This step of the workflow collects the maximum atomic spin moment and density of states near the Fermi level of 8 point defects in crystals that contain platinum, each calculated with r2SCAN+rVV10 using VASP 6.6.1. The calculations start from structures that were relaxed earlier with PBEsol.

```
crystal      crystal structure                        defect  max. spin moment of an atom (μB)  DOS within 0.4 eV of the Fermi level (states/eV per atom)
MnPtSb                P4_2/mmc                        25% Cu                             4.217                                                        0.4
FeCoNiPt                  Pmmm                        25% Cu                             3.185                                                        0.5
Fe2PdPt                   Cmmm                        25% Au                             3.171                                                        0.6
MnFe2Ni5Pt4               P4mm                        20% Au                             3.830                                                        0.6
Fe3Pt               Cu3Au type                      16.7% Mn                             3.643                                                        0.7
Fe5Ni3Pt2               P4/mmm                        20% Ru                             3.049                                                        0.8
FeCo2Ni4Pt               P-4m2  Pt vacancy, cell of 31 atoms                             3.039                                                        0.8
Ni5Pt2                    R-3m                        20% Fe                             3.018                                                        0.9
```

Looking at the density of states near the Fermi level column, Ni5Pt2 with 20% Fe comes out on top with 0.9 states/eV per atom and MnPtSb with 25% Cu at the bottom with 0.4 states/eV per atom. The density of states near the Fermi level mostly runs against the maximum atomic spin moment, so that a larger maximum atomic spin moment tends to come with a lower density of states near the Fermi level. This does not hold for MnFe2Ni5Pt4 with 20% Au and FeCoNiPt with 25% Cu. Although MnFe2Ni5Pt4 with 20% Au has the larger maximum atomic spin moment of the two (3.830 μB against 3.185 μB), its density of states near the Fermi level is higher, at 0.6 states/eV per atom against 0.5 states/eV per atom. Among the crystals, 5 contain nickel. Their mean density of states near the Fermi level is 0.7 states/eV per atom, compared with 0.6 states/eV per atom for the remaining ones.